## Computed mean nearest-neighbour distance and band gap for a set of crystals that contain aluminium

We collect here the mean nearest-neighbour distance and band gap of 10 crystals that contain aluminium. Each value was computed with r2SCAN+D3(BJ) using VASP 6.6.1.

| crystal | mean nearest-neighbour distance (Å) | band gap (eV) |
|---|---|---|
| AlB2N3 (P-4m2) | 1.66 | 2.9 |
| AlGa3P4 (P-4m2) | 2.35 | 1.9 |
| Al4B4AsN7 (Pmm2) | 1.61 | 1.6 |
| Al5In3Se8 (Cm) | 2.46 | 1.5 |
| AlAuS2 (I-42d) | 2.31 | 1.3 |
| Al2GaTl3TeSe5 (Cm) | 2.50 | 1.0 |
| AlAuF4 (Cmmm) | 1.90 | 0.9 |
| AlGaIn2As4 (Pmm2) | 2.50 | 0.8 |
| Al4Ga2Sb3As2P (Pm) | 2.49 | 0.7 |
| NbAlAs2I2 (P2/m) | 2.62 | 0.0 |

Where the band gap is larger, the mean nearest-neighbour distance is usually smaller. Al5In3Se8 runs against this tendency when compared with AlAuF4. Its band gap is larger, with 1.5 eV as opposed to 0.9 eV. Its mean nearest-neighbour distance, however, is larger, with 2.46 Å as opposed to 1.90 Å. The band gap ranges from 0.0 eV for NbAlAs2I2 to 2.9 eV for AlB2N3. Averaged over the 4 crystals that contain arsenic, the band gap is 0.8 eV. For the rest of the table the mean is 1.6 eV.